Table of maximum gap near the Fermi level and distance to the site's neighbours for point defects in crystals that contain oxygen

For 8 point defects in crystals that contain oxygen, the table gives the maximum gap near the Fermi level and distance to the site's neighbours as calculated with PBEsol in ABINIT 10.8.3.

```
crystal	crystal structure	defect	max. gap near the Fermi level (eV)	mean distance to neighbours (Å)
ScAl2InO6	R3	Ga-doped, cell of 40 atoms	3.399	1.9937
YVO4	I4_1/amd	25% Ta	3.206	1.8349
BaZrO3	cubic perovskite	25% Ta	3.028	2.0196
ScAlIn2O6	R3	Sn-doped, cell of 40 atoms	2.396	2.0927
TiO2	I4_1/amd	Hf-doped, −1% biaxial strain in the (001) plane, cell of 30 atoms	2.368	2.0380
ScZnInO4	R3m	25% Li	2.183	2.0818
RbLiTa2O6	Pmm2	16.7% F	2.124	2.2547
Cu2O	Pn-3m	N-doped, cell of 24 atoms	0.555	1.7933
```

No clear connection between distance to the site's neighbours and maximum gap near the Fermi level appears among the crystals listed. RbLiTa2O6 with 16.7% F has the largest distance to the site's neighbours in the table, 2.2547 Å, and N-doped Cu2O the smallest, 1.7933 Å.